**Calculated values of ionisation energy, electron affinity and band gap for films with (110) faces**

The table reports ionisation energy, electron affinity and band gap for 16 films with (110) faces. These values were not measured but calculated, with PBE+D3(BJ) in Quantum ESPRESSO 7.5. The crystal structures had previously been relaxed with PBE.

| crystal | crystal structure | film | ionisation energy (eV) | electron affinity (eV) | band gap (eV) |
|---|---|---|---|---|---|
| AlCuTe2(110) | I-42d | 10.8 Å | 5.0 | 4.067 | 0.937 |
| Ge6Sb2N4O3(110) | – | 9 Å, Sb at the surface | 4.8 | 4.380 | 0.426 |
| Ge2N2O(110) | – | 9 Å, N at the surface | 6.8 | 5.124 | 1.690 |
| K4Na2Te3(110) | – | 8 Å, K at the surface | 3.5 | 1.768 | 1.778 |
| CdO(110) | zinc blende | 7.3 Å | 5.7 | 5.020 | 0.652 |
| MgO(110) | rock salt | 9.0 Å | 4.7 | 2.640 | 2.042 |
| CsI(110) | CsCl type | 16.5 Å | 4.9 | 1.599 | 3.348 |
| SiC(110) | zinc blende | 4.6 Å, H-capped | 5.2 | 2.517 | 2.720 |
| SnO2(110) | I-42d | 10.3 Å | 7.8 | 6.090 | 1.712 |
| Na2Te(110) | – | 8 Å, Na at the surface | 4.6 | 2.713 | 1.846 |
| NaCl(110) | rock salt | 16.1 Å | 6.3 | 1.962 | 4.318 |
| Na2Li4Te3(110) | – | 8 Å, Li at the surface | 5.0 | 2.939 | 2.050 |
| Sn2H(110) | – | 9 Å, H-capped, H at the surface | 4.6 | 4.289 | 0.284 |
| RbNaHI(110) | P4mm | 6.1 Å | 4.6 | 1.392 | 3.190 |
| Mg2SO(110) | P4/mmm | 19.4 Å | 5.6 | 2.492 | 3.063 |
| Na2Ag4Te3(110) | – | 8 Å, Ag at the surface | 5.3 | 4.947 | 0.311 |

The band gap is largest for NaCl(110) (4.318 eV) and smallest for Sn2H(110) (0.284 eV). An inverse relation between electron affinity and band gap is seen: the crystals with a larger electron affinity mostly show a smaller band gap. An exception to this tendency is provided by SnO2(110) and Sn2H(110): SnO2(110) has the larger electron affinity of the two (6.090 eV against 4.289 eV), yet its band gap (1.712 eV) is larger than that of Sn2H(110) (0.284 eV).